# Density of states near the Fermi level, work function, net spin moment per atom and mean nearest-neighbour distance of films with (001) faces

For 12 films with (001) faces, the table gives density of states near the Fermi level, work function, net spin moment per atom and mean nearest-neighbour distance. The values come from PBE calculations run in Quantum ESPRESSO.

| crystal | crystal structure | film | DOS within 0.2 eV of the Fermi level (states/eV per atom) | work function (eV) | net moment per atom (μB) | mean nearest-neighbour distance (Å) |
|---|---|---|---|---|---|---|
| Co(001) | fcc | 5.3 Å | 1.5 | 4.7 | 1.8 | 2.4623 |
| FeCo2Ni2Mo(001) | – | 12 Å, Mo at the surface | 1.2 | 4.9 | 1.0 | 2.4481 |
| Fe(001) | fcc | 8.7 Å | 1.0 | 4.8 | 2.6 | 2.4627 |
| FeReMo(001) | – | 13 Å, Re at the surface | 1.0 | 5.3 | 0.8 | 2.5706 |
| Fe3Ni2(001) | Immm | 20.0 Å | 0.9 | 4.4 | 1.9 | 2.4582 |
| MnP(001) | Pnma | 5.8 Å | 0.8 | 5.0 | 1.1 | 2.2775 |
| FeCo(001) | Imma | 16.1 Å | 0.7 | 4.9 | 2.3 | 2.4349 |
| Mn3CoB4(001) | – | 8 Å, Co at the surface | 0.6 | 5.0 | 0.7 | 1.9184 |
| MnS(001) | rock salt | 20.4 Å | 0.5 | 4.1 | 2.3 | 2.5226 |
| VO2(001) | P4_2/mnm | 7.1 Å | 0.5 | 4.8 | 0.2 | 1.8316 |
| Sr2VO4(001) | I4/mmm | 12.8 Å | 0.4 | 1.9 | 0.1 | 2.1246 |
| Zr3VO8(001) | Immm | 10.2 Å | 0.2 | 4.6 | 0.1 | 1.9802 |

Crystals with a larger net spin moment per atom mostly have a larger mean nearest-neighbour distance as well. FeCo(001) and FeReMo(001) go against this: FeCo(001) has the larger net spin moment per atom of the two (2.3 μB against 0.8 μB), yet its mean nearest-neighbour distance is smaller, 2.4349 Å against 2.5706 Å. The mean net spin moment per atom is 0.1 μB among the 3 crystals that contain vanadium and 1.6 μB among the others.